## Crystals that contain cobalt: volume per atom and formation energy

For 14 crystals that contain cobalt, the table gives the volume per atom and formation energy as calculated with MACE-MPA-0 in MACE 0.3.16.

```json
[
  {"crystal": "TaCoRe (P3m1)", "volume per atom (Å³)": 14.86, "formation energy (eV/atom)": 0.0690},
  {"crystal": "In4CoAu (R-3m)", "volume per atom (Å³)": 22.11, "formation energy (eV/atom)": -0.1113},
  {"crystal": "Co2CuAg (P4mm)", "volume per atom (Å³)": 13.14, "formation energy (eV/atom)": 0.1945},
  {"crystal": "CoNi2B3 (Amm2)", "volume per atom (Å³)": 7.90, "formation energy (eV/atom)": -0.2788},
  {"crystal": "Ta2Co3IrRu2 (C2/m)", "volume per atom (Å³)": 13.72, "formation energy (eV/atom)": -0.2579},
  {"crystal": "Co3Rh (Cmmm)", "volume per atom (Å³)": 12.01, "formation energy (eV/atom)": 0.0515},
  {"crystal": "Co4IrSi10 (C2/m)", "volume per atom (Å³)": 13.45, "formation energy (eV/atom)": -0.4845},
  {"crystal": "In3CoNi2 (Cmmm)", "volume per atom (Å³)": 17.57, "formation energy (eV/atom)": -0.0788},
  {"crystal": "Co2Au4Pd3Sb3 (P3m1)", "volume per atom (Å³)": 20.23, "formation energy (eV/atom)": 0.1128},
  {"crystal": "FeCoPt2 (R3m)", "volume per atom (Å³)": 13.90, "formation energy (eV/atom)": -0.0560},
  {"crystal": "FeCoPt2 (I-4m2)", "volume per atom (Å³)": 13.83, "formation energy (eV/atom)": -0.1444},
  {"crystal": "CoPt4Ru2Si2Ge2 (P3m1)", "volume per atom (Å³)": 15.31, "formation energy (eV/atom)": -0.2445},
  {"crystal": "Nb3Co8Mo (P-4m2)", "volume per atom (Å³)": 12.60, "formation energy (eV/atom)": -0.1100},
  {"crystal": "Ti3Co2Ni2Si5 (Pmm2)", "volume per atom (Å³)": 14.14, "formation energy (eV/atom)": -0.5190}
]
```

No clear trend connects formation energy with volume per atom in this table. With −0.1113 eV/atom and −0.1100 eV/atom, In4CoAu and Nb3Co8Mo are close in formation energy, while their volume per atom is clearly apart (22.11 Å³ and 12.60 Å³). Of all entries, In4CoAu has the largest volume per atom (22.11 Å³) and CoNi2B3 the smallest volume per atom (7.90 Å³).